## Calculated defect formation energy and outward shift of the neighbours of point defects in crystals that contain mercury

For 8 point defects in crystals that contain mercury, the table gives the defect formation energy and outward shift of the neighbours obtained from SevenNet-0+D3(BJ) calculations in SevenNet 0.13.0.

```
crystal       crystal structure                                                defect  defect formation energy (eV)  mean outward shift of neighbours (Å)
Hg2SO4                     P2/c             O vacancy (site 1 of 2), cell of 27 atoms                           2.2                                 -0.35
CdHgTeS                     R3m                          Hg vacancy, cell of 27 atoms                           1.0                                 -0.14
Cd3Hg2Se2S3                 R3m    Hg-on-Se antisite (next to 4 Hg), cell of 40 atoms                           1.0                                  0.18
AlInHgTe4                   I-4                   Al-on-In antisite, cell of 35 atoms                          -0.2                                 -0.17
Zn3CdHg3Te7                 R3m            Te vacancy (site 2 of 7), cell of 41 atoms                           1.3                                 -0.57
MgHgSe2                    P3m1  Se vacancy (next to 3 Hg and 1 Mg), cell of 35 atoms                           1.3                                 -0.27
Mg4Hg2Te3Se3               P3m1    Mg-on-Hg antisite (next to 4 Te), cell of 48 atoms                          -1.5                                 -0.06
Cd3Hg3TeSe5                P3m1            Se vacancy (site 3 of 5), cell of 35 atoms                           1.8                                 -0.49
```

Crystals with a higher defect formation energy mostly have a smaller outward shift of the neighbours. The tendency does not hold for the O vacancy in Hg2SO4 and the Te vacancy in Zn3CdHg3Te7. Of the two, the O vacancy in Hg2SO4 has the higher defect formation energy (2.2 eV against 1.3 eV), while its outward shift of the neighbours is larger: -0.35 Å against -0.57 Å. Defect energies here refer to neutral defects, with atoms exchanged with the pure elements.